For 7 point defects in crystals that contain sulfur I calculated the maximum atomic spin moment and maximum gap near the Fermi level with PBE, using GPAW 26.7.0 with local orbitals, and collected the results in the table below.

```
crystal    crystal structure                                     defect  max. spin moment of an atom (μB)  max. gap near the Fermi level (eV)
MgZnSeS                 P3m1                                   8.33% Fe                              3.17                                0.60
BaPbS2O8              Pmc2_1  S vacancy (site 2 of 2), cell of 23 atoms                              0.60                                1.88
W2MoSe3S3                  –                             11.1% I, sheet                              0.58                                1.04
CdSbS2Cl                Pnma                                     25% Se                              0.34                                1.20
Mg2SnS4                 Pnma                 Au-doped, cell of 28 atoms                              0.29                                0.48
GaInS3                    Cm                                   16.7% Cd                              0.28                                0.36
HfSnS4                  Imma                  P-doped, cell of 24 atoms                              0.26                                0.21
```

Maximum gap near the Fermi level and maximum atomic spin moment broadly move in the same direction in this set: a larger maximum gap near the Fermi level tends to come with a larger maximum atomic spin moment. For CdSbS2Cl with 25% Se and MgZnSeS with 8.33% Fe, the maximum gap near the Fermi level is 1.20 eV and 0.60 eV, and the maximum atomic spin moment is 0.34 μB and 3.17 μB. Here the crystal with the larger maximum gap near the Fermi level has the smaller maximum atomic spin moment, against the tendency. The maximum gap near the Fermi level ranges from 0.21 eV for P-doped HfSnS4 up to 1.88 eV for the S vacancy in BaPbS2O8.